## Lattice parameter a, density and density of states near the Fermi level across crystals of space group P6_3/mmc that contain carbon

We calculated the lattice parameter a, density and density of states near the Fermi level of 9 crystals of space group P6_3/mmc that contain carbon with HSE06, using the unnamed plane-wave code, and collect the values below. The mean atomic mass is not a result of the calculations. It follows directly from the formula.

```
crystal  a (Å)  density (g/cm³)  DOS within 0.2 eV of the Fermi level (states/eV per atom)  mean atomic mass (u)
Hf2InC    3.32             11.4                                                       0.20                120.95
Hf2GaC    3.28             11.2                                                       0.22                109.68
MoC       2.89              8.8                                                       0.27                 53.98
GaMo2C    3.03              8.7                                                       0.46                 68.41
V2GaC     2.90              6.6                                                       0.42                 45.90
Zr2GaC    3.31              6.5                                                       0.23                 66.05
Ti2GeC    3.06              5.7                                                       0.29                 45.09
Sc2GaC    3.29              4.1                                                       0.33                 42.91
Ti2AlC    3.04              4.1                                                       0.24                 33.68
```

In most pairs of crystals, the one with the higher density also has the higher mean atomic mass. An exception appears between MoC (density 8.8 g/cm³, mean atomic mass 53.98 u) and GaMo2C (density 8.7 g/cm³, mean atomic mass 68.41 u). The density is higher for MoC, but its mean atomic mass is lower. Mean atomic mass in u, divided by volume per atom in Å³ and multiplied by 1.6605, gives the density in g/cm³.